## Calculated minimum direct gaps of crystals of two elements

For 10 crystals of two elements, the minimum direct gaps were calculated with PBE+D3(BJ). The program used was VASP. The table below shows the results. The structures used here are not relaxed with the same method. They were relaxed earlier with PBE. The mean atomic mass in the table is not a result of the calculations. It follows directly from the chemical formula.

| crystal | structure | minimum direct gap (eV) | mean atomic mass (u) |
|---|---|---|---|
| CsBi | P2_1/c | 0.30 | 170.94 |
| BaI2 | Pnma | 3.53 | 130.38 |
| CsI3 | Pnma | 1.95 | 128.40 |
| Cs2O | R-3m | 1.02 | 93.94 |
| GaP | wurtzite | 1.28 | 50.35 |
| Ge3N4 | P6_3/m | 1.86 | 39.13 |
| GeO2 | P3_221 | 3.29 | 34.88 |
| CaF2 | P4/mmm | 5.74 | 26.02 |
| SiO2 | Pna2_1 | 5.64 | 20.03 |
| SiO2 | P4_12_12 | 5.51 | 20.03 |

The minimum direct gap is largest for CaF2, at 5.74 eV, and smallest for CsBi, at 0.30 eV. When the crystals are compared by minimum direct gap, those with a larger minimum direct gap mostly have a lower mean atomic mass. Compare BaI2 and GaP. BaI2 has the larger minimum direct gap, 3.53 eV against 1.28 eV. Its mean atomic mass, however, is higher: 130.38 u against 50.35 u. Averaged over the 3 crystals that contain caesium, the minimum direct gap is 1.09 eV. Averaged over the rest, it is 3.84 eV.